For 10 crystals of space group Cmcm we calculated the static permittivities with PBE in VASP 6.6.1. The values are set out in the following table. The mean atomic mass column comes from the formula alone and involves no calculation.

```
crystal  mean atomic mass (u)  static relative permittivity
Al2O3                      20                          82.6
TlCl                      120                          22.8
NaMgVO4                    23                          13.5
K2AgP                      54                          12.7
K2AgSb                     77                          12.6
LiTaO3                     47                           9.1
LiClO4                     18                           8.2
Li4GeO4                    18                           7.4
Li4SiO4                    13                           7.2
NaBF4                      18                           4.7
```

There is a general tendency for the mean atomic mass to be higher where the static permittivity is higher. Al2O3 and K2AgSb are an exception: the static permittivity of Al2O3 is higher (82.6 against 12.6), but its mean atomic mass of 20 u is lower than that of K2AgSb (77 u). Al2O3 shows the highest static permittivity in the table, at 82.6, whilst NaBF4 shows the lowest, at 4.7.